Listed here are 13 films that contain molybdenum with their density of states near the Fermi level and work function, as calculated with PBE in GPAW.

```
crystal         crystal structure                     film  DOS within 0.2 eV of the Fermi level (states/eV per atom)  work function (eV)
WMoC2(100)                   Imm2                    8.8 Å                                                      0.427                4.46
W3MoSi8(010)                 Cmmm                   11.8 Å                                                      0.490                4.47
WMoSb2(11-20)               P-6m2                    5.4 Å                                                      0.625                4.19
Mo2AsP(010)                Pmc2_1                   12.8 Å                                                      0.626                3.50
Ta3W5Mo2(010)                   –  12 Å, Mo at the surface                                                      0.683                4.54
TiMoN(100)                  I-4m2                    4.2 Å                                                      0.699                3.70
WMoSi3Ge(010)                Amm2                    4.6 Å                                                      0.713                4.36
TaNbMo3(11-20)                R3m                    9.1 Å                                                      0.779                4.44
W5Mo(010)                    Cmmm                    6.7 Å                                                      0.884                4.88
W3Mo(010)                    Immm                    4.5 Å                                                      1.009                4.53
W3Mo4(001)                   C2/m                    5.2 Å                                                      1.186                3.72
Ti3Co2Mo(110)                Fmm2                    8.6 Å                                                      1.285                4.13
RuMo(11-20)               WC type                    4.2 Å                                                      1.384                4.05
```

The work function ranges from 3.50 eV for Mo2AsP(010) to 4.88 eV for W5Mo(010). Between density of states near the Fermi level and work function there is no evident link in these data. The 8 crystals that contain tungsten have a mean work function of 4.39 eV. The others average 3.96 eV.